Calculated band gaps of crystals that contain oxygen

Calculations with VASP at the G0W0@PBEsol level yielded the band gaps reported below for 16 crystals that contain oxygen. The crystal structures used in these calculations had previously been relaxed at the PBEsol level. The column of mean atomic masses is derived from the formulas and is not a result of the calculations.

| crystal | structure | band gap (eV) | mean atomic mass (u) |
|---|---|---|---|
| SiO2 | C222_1 | 8.771 | 20 |
| ZnSO4 | F-43m | 7.978 | 27 |
| ZrHf3O8 | P-42m | 6.129 | 63 |
| ZrHfO4 | P-4m2 | 5.997 | 56 |
| SrAs2O6 | P-31m | 5.835 | 37 |
| Zr3HfO8 | P-4m2 | 5.792 | 48 |
| ZrHf2TiO8 | C222 | 4.910 | 52 |
| BaZr2PbO6 | Pmm2 | 4.343 | 62 |
| Sr2HfTiO6 | P4/mmm | 4.193 | 50 |
| ZrTiO4 | I-4m2 | 3.917 | 34 |
| BaO2 | Cmmm | 3.699 | 56 |
| ZrNbNO3 | P2_1 | 3.635 | 41 |
| MgZnO2 | P4/mmm | 3.526 | 30 |
| TiO2 | rutile | 3.234 | 27 |
| Zr2N2O | I4/mmm | 2.703 | 45 |
| NbVO5 | Pm | 2.271 | 32 |

The data do not reveal a clear dependence of the mean atomic mass on the band gap. The band gap is largest for SiO2 (8.771 eV) and smallest for NbVO5 (2.271 eV).